Below are calculated change in volume per atom and distance to the site's neighbours for 9 tungsten-doped crystals. The method throughout is HSE06, and the code is the unnamed code.

| crystal | crystal structure | defect | change in volume (%) | mean distance to neighbours (Å) |
|---|---|---|---|---|
| ZrHfV4 | F-43m | W-doped, cell of 24 atoms | -1.4 | 2.9617 |
| Ag | fcc | W-doped, cell of 27 atoms | -0.5 | 2.8910 |
| NiSi2 | fluorite | W-doped, cell of 48 atoms | 1.7 | 2.4443 |
| Ta2Nb4C3 | Cm | W-doped, cell of 27 atoms | -0.8 | 2.1441 |
| MoP | WC type | W-doped, cell of 36 atoms | 0.1 | 2.4404 |
| CoSi2 | fluorite | W-doped, cell of 24 atoms | 2.1 | 2.3039 |
| Au | fcc | W-doped, cell of 27 atoms | -0.3 | 2.8721 |
| MoB2 | R-3m | W-doped, cell of 24 atoms | 0.1 | 2.3259 |
| ZrHfN2 | P-6m2 | W-doped, cell of 36 atoms | -1.1 | 2.2096 |

The change in volume per atom ranges from -1.4 % for W-doped ZrHfV4 up to 2.1 % for W-doped CoSi2. Plotting the change in volume per atom against the distance to the site's neighbours for this set gives no clear pattern. W-doped CoSi2 and W-doped MoB2 have nearly the same distance to the site's neighbours, 2.3039 Å and 2.3259 Å, but clearly different values of the change in volume per atom, 2.1 % and 0.1 %.